This table holds calculated values, not measured ones: the band gaps of 7 crystals of 5 elements, obtained with PBEsol in Elk. All structures come from an earlier relaxation with PBE. I did not calculate the mean atomic mass. It comes directly from the chemical formula. The band gaps here come from PBEsol, which usually gives values below the measured ones. These calculations cannot tell us whether every one of these crystals can actually be made. Some are known only on paper.

| crystal | structure | mean atomic mass (u) | band gap (eV) |
|---|---|---|---|
| BaSrZrTiO6 | F-43m | 46.00 | 2.313 |
| AlGaInAsP2 | Pmm2 | 58.07 | 0.964 |
| AlGaIn2AsP3 | Pmm2 | 61.77 | 0.746 |
| AlGaIn2As2P2 | Pm | 67.27 | 0.272 |
| Mg2ZnCdAgAu | P-6m2 | 88.54 | 0.000 |
| Ta2Nb2TeC2S | Pmm2 | 91.42 | 0.000 |
| HfTa2NbGa2Co6 | P3m1 | 93.86 | 0.000 |

A higher mean atomic mass usually goes with a smaller band gap here.